**Electron affinity and ionisation energy of single layers from calculation**

Below are 10 single layers. For each one, SIESTA calculations at the WC level give the electron affinity and ionisation energy shown. Before these calculations, another method, PBE, relaxed the structures.

```
crystal        electron affinity (eV)  ionisation energy (eV)
SnSeS                           5.287                    6.22
Bi2TeSe2                        5.033                    6.08
Bi3SbTe2Se4                     4.989                    5.89
BiSbTeSe2                       4.976                    5.79
BiSb3Te2Se4                     4.952                    5.76
Sb2TeSe2                        4.901                    5.64
AlGaIn2Te2Se2                   4.540                    5.03
GaSe                            4.012                    5.81
Ga2SeS                          3.943                    5.95
GaS                             3.810                    6.16
```

The electron affinity is largest for SnSeS, at 5.287 eV, and smallest for GaS, at 3.810 eV. The electron affinity and the ionisation energy show no clear relation in this table. If you average the electron affinity over the 4 crystals that contain gallium, you get 4.076 eV. For the remaining crystals you get 5.023 eV.